# The formation energy, net spin moment per atom and lattice parameter c of crystals of space group Pm that contain phosphorus

Calculations with PBE+U in VASP gave the formation energy, net spin moment per atom and lattice parameter c of 10 crystals of space group Pm that contain phosphorus. The table below shows the results.

```
crystal      formation energy (eV/atom)  net moment per atom (μB)  c (Å)
Eu2Mn3Cu9P7                       -0.40                      0.49   9.58
Co3SnP4O16                        -2.20                      0.12   9.84
Fe3NiP4O16                        -2.23                      0.17   9.95
Fe3CoP4O16                        -2.27                      0.04   9.90
Mn3CuP4O16                        -2.30                      0.50   9.98
Mn3FeP4O16                        -2.42                      0.04   9.87
VFe3P4O16                         -2.42                      0.12  10.00
Mn3SnP4O16                        -2.46                      0.54  10.03
VMn3P4O16                         -2.50                      0.58   9.94
V3MnP4O16                         -2.62                      0.42  10.09
```

Crystals with a higher formation energy mostly have a smaller lattice parameter c. Fe3NiP4O16 and Mn3FeP4O16 are an exception. Fe3NiP4O16 has the higher formation energy (-2.23 eV/atom against -2.42 eV/atom). Yet its lattice parameter c is larger, at 9.95 Å against 9.87 Å. V3MnP4O16 has the largest lattice parameter c in the table (10.09 Å). The smallest belongs to Eu2Mn3Cu9P7 (9.58 Å). The 3 crystals that contain vanadium have a mean lattice parameter c of 10.01 Å. The others have a mean of 9.88 Å.